The table below lists the density of states near the Fermi level, density and volume per atom of 10 crystals that contain gallium, all calculated with PBEsol in SIESTA.

| crystal | DOS within 0.2 eV of the Fermi level (states/eV per atom) | density (g/cm³) | volume per atom (Å³) |
|---|---|---|---|
| GaIn (R-3m) | 0.365 | 6.795 | 22.549 |
| Lu2MgGa (Heusler) | 0.581 | 8.442 | 21.832 |
| AlGa3As2N2 (Cmm2) | 0.135 | 5.201 | 16.523 |
| GaInSb2 (R3m) | 0.022 | 5.531 | 32.128 |
| TaGaNi2 (Heusler) | 0.552 | 11.895 | 12.846 |
| Ga2In2Sb3As (R3m) | 0.029 | 5.538 | 30.334 |
| Ta2GaC (P6_3/mmc) | 0.379 | 13.116 | 14.041 |
| Ga3SbP2 (P3m1) | 0.029 | 4.696 | 23.156 |
| Ga2InAs2N (P3m1) | 0.122 | 5.554 | 20.835 |
| HfGaNi2As (I4mm) | 0.593 | 10.136 | 14.434 |

Crystals with a higher density of states near the Fermi level mostly have a higher density as well. Not every pair fits. Lu2MgGa has a density of states near the Fermi level of 0.581 states/eV per atom and Ta2GaC one of 0.379 states/eV per atom, so the density of states near the Fermi level of Lu2MgGa is higher, but the density of Lu2MgGa is lower: 8.442 g/cm³, compared with 13.116 g/cm³ for Ta2GaC. The density spans from 4.696 g/cm³ for Ga3SbP2 to 13.116 g/cm³ for Ta2GaC. The mean density is 5.255 g/cm³ for the 3 crystals that contain antimony and 8.734 g/cm³ for those that do not.